Table of density of states near the Fermi level and Fermi velocity for crystals that contain zinc

This table gives density of states near the Fermi level and Fermi velocity for 11 crystals that contain zinc. Calculations done in GPAW at the r2SCAN level. Geometry came from an earlier relaxation with PBEsol, not with the method used here.

| crystal | DOS within 0.2 eV of the Fermi level (states/eV per atom) | mean Fermi velocity (×10⁵ m/s) |
|---|---|---|
| Zr2Zn (I4/mmm) | 0.951 | 3.5 |
| TiZn3 (Cu3Au type) | 0.731 | 3.8 |
| VZn3 (Cu3Au type) | 0.456 | 3.9 |
| LaZn (CsCl type) | 0.951 | 4.4 |
| ZnTe (rock salt) | 0.425 | 6.3 |
| ZnNiSb (half-Heusler) | 0.353 | 9.0 |
| Zn2HgPb (F-43m) | 0.388 | 11.5 |
| ZnPt (P4/mmm) | 0.204 | 12.3 |
| MgZn2Ag (Heusler) | 0.220 | 13.3 |
| ZnAg (CsCl type) | 0.230 | 14.8 |
| Zn2CdAg (Heusler) | 0.165 | 16.8 |

Fermi velocity and density of states near the Fermi level tend to move in opposite directions here. There are exceptions. Not all pairs follow. For ZnAg, Fermi velocity is 14.8 ×10⁵ m/s and density of states near the Fermi level is 0.230 states/eV per atom. For ZnPt, Fermi velocity is 12.3 ×10⁵ m/s and density of states near the Fermi level is 0.204 states/eV per atom. So the higher Fermi velocity comes with the higher density of states near the Fermi level here. Split the table. The 3 crystals that contain silver have a mean density of states near the Fermi level of 0.205 states/eV per atom. The remaining ones have 0.557 states/eV per atom.